**Crystals of space group P4/nmm that contain oxygen: minimum direct gaps**

I calculated the minimum direct gaps for 7 crystals of space group P4/nmm that contain oxygen with HSE06, using the unnamed plane-wave code, and list the results below. I took the structures from an earlier relaxation at the PBE level. The mean atomic mass needs no calculation. I derived it from the formula of each crystal.

| crystal | mean atomic mass (u) | minimum direct gap (eV) |
|---|---|---|
| ZrSO | 46.43 | 1.6 |
| WO3 | 57.96 | 1.7 |
| LiLaTiO4 | 36.82 | 4.0 |
| LaClO | 63.45 | 5.7 |
| ScClO | 32.13 | 6.0 |
| LuClO | 75.47 | 6.0 |
| YClO | 46.79 | 6.5 |

- The minimum direct gap is largest for YClO and smallest for ZrSO.
- There is no evident tendency linking minimum direct gap and mean atomic mass among these entries.
- Taking only the 4 crystals that contain chlorine, the mean minimum direct gap is 6.0 eV, compared with 2.4 eV for all other entries.